Computed density of states near the Fermi level and change in volume per atom for point defects in crystals that contain tungsten

I calculated the density of states near the Fermi level and change in volume per atom of 11 point defects in crystals that contain tungsten with rev-vdW-DF2 in Quantum ESPRESSO and list the results in the table below.

```
crystal,crystal structure,defect,DOS within 0.4 eV of the Fermi level (states/eV per atom),change in volume (%)
TaWSe4,P-6m2,"Br-doped, cell of 24 atoms",0.261,0.3
W3MoTe8,Pm,12.5% Br,0.288,-0.6
TaWTeS3,P3m1,8.33% Cl,0.311,0.3
NbWMo2Se8,P-6m2,"Bi-doped, cell of 36 atoms",0.387,1.3
TaWTe2Se2,P3m1,"25% N, +2% biaxial strain in the (0001) plane",0.457,-6.1
ZrWTe3Se,P3m1,"Nb-doped, cell of 24 atoms",0.499,-1.6
TiWSe4,P-6m2,"Sc-doped, cell of 24 atoms",0.525,2.2
PtWTeS3,P3m1,"Ta-doped, cell of 24 atoms",0.554,0.6
TaWTe4,P-6m2,"Sb-doped, cell of 24 atoms",0.595,3.1
ZrWSb2Cl2,P-6m2,25% Se,0.615,1.6
TiWTe2Se2,P-6m2,25% P,0.650,-2.0
```

The change in volume per atom does not follow the density of states near the Fermi level in any clear way here. TiWTe2Se2 with 25% P shows the highest density of states near the Fermi level in the table, 0.650 states/eV per atom, while Br-doped TaWSe4 shows the lowest, 0.261 states/eV per atom.